**Formation energy, volume per atom and density of crystals that contain titanium, calculated values**

The following table reports calculated formation energy, volume per atom and density for 18 crystals that contain titanium. The calculations were made with r2SCAN, and the unnamed code was used throughout. It should be understood that the mean atomic mass follows from the formula and is not a calculated result.

| crystal | formation energy (eV/atom) | mean atomic mass (u) | volume per atom (Å³) | density (g/cm³) |
|---|---|---|---|---|
| TiW5N6 (P-31m) | -0.526 | 87.6 | 9.952 | 14.6 |
| TiTa (P3m1) | 0.163 | 114.4 | 17.875 | 10.6 |
| HfTiSiGe (Pmma) | -0.443 | 81.8 | 16.783 | 8.1 |
| HfTiSi2 (P2_1/m) | -0.810 | 70.6 | 15.902 | 7.4 |
| TiInN2 (P4/nmm) | -0.778 | 47.7 | 11.188 | 7.1 |
| BaSrTiSnO6 (I-4) | -2.942 | 48.8 | 13.033 | 6.2 |
| Ti3Ag (P6_3/mmc) | 0.131 | 62.9 | 17.040 | 6.1 |
| ZrTiO2 (P321) | -2.822 | 42.8 | 11.651 | 6.1 |
| La2YTi3O9 (P4/mmm) | -3.408 | 43.6 | 11.937 | 6.1 |
| Ti4Ni3PdSi4 (Pm) | -0.863 | 48.9 | 13.400 | 6.1 |
| Ti3GaN2 (P6_3/mmc) | -1.532 | 40.2 | 11.751 | 5.7 |
| ZrHfTi2O8 (P2) | -3.509 | 41.1 | 12.780 | 5.3 |
| ZrTiSiN (R3m) | -1.128 | 45.3 | 14.081 | 5.3 |
| TiZnO3 (R3c) | -2.631 | 32.2 | 10.256 | 5.2 |
| TiVO4 (Pnc2) | -2.944 | 27.1 | 9.917 | 4.5 |
| Ti4TeSe2S5 (Cm) | -1.357 | 53.1 | 21.607 | 4.1 |
| CaTiO3 (R3m) | -3.391 | 27.2 | 11.570 | 3.9 |
| ZrTi3N4O2 (Amm2) | -2.200 | 32.3 | 14.991 | 3.6 |

At the upper end of the range in formation energy stands TiTa, with 0.163 eV/atom. At the lower end stands ZrHfTi2O8, with -3.509 eV/atom. The mean atomic mass generally increases with the formation energy. Where the formation energy is higher, the mean atomic mass is for the most part higher too. Compare TiZnO3 and La2YTi3O9: the formation energy is higher for TiZnO3 (-2.631 eV/atom against -3.408 eV/atom), whereas the mean atomic mass of TiZnO3 is lower (32.2 u against 43.6 u). This does not follow the tendency. The 8 crystals that contain oxygen have a mean formation energy of -2.981 eV/atom, while the remaining crystals have a mean of -0.714 eV/atom.